### Crystals of space group P4/nmm: mean nearest-neighbour distance, density of states near the Fermi level and formation energy

Below you find the mean nearest-neighbour distance, density of states near the Fermi level and formation energy of 7 crystals of space group P4/nmm. None of these values were measured. They were calculated with r2SCAN in VASP.

| crystal | mean nearest-neighbour distance (Å) | DOS within 0.2 eV of the Fermi level (states/eV per atom) | formation energy (eV/atom) |
|---|---|---|---|
| ThSbS | 2.90 | 0.395 | -1.54 |
| TiPd | 2.61 | 0.974 | -0.54 |
| ZrCuGe2 | 2.60 | 0.393 | -0.51 |
| BaMgSi | 3.03 | 0.094 | -0.48 |
| NbCrC | 2.04 | 0.535 | -0.36 |
| PdMoGe | 2.59 | 0.606 | -0.08 |
| WSiAs | 2.57 | 0.482 | -0.05 |

The formation energy is highest for WSiAs. Its value is -0.05 eV/atom. The formation energy is lowest for ThSbS. Its value is -1.54 eV/atom. A pattern appears when we sort by mean nearest-neighbour distance. As the mean nearest-neighbour distance becomes larger, the formation energy mostly becomes lower. Some crystals may break the pattern. Not every crystal follows this trend. Compare BaMgSi with TiPd. BaMgSi has the larger mean nearest-neighbour distance of the two, 3.03 Å against 2.61 Å. Yet its formation energy is higher, -0.48 eV/atom against -0.54 eV/atom.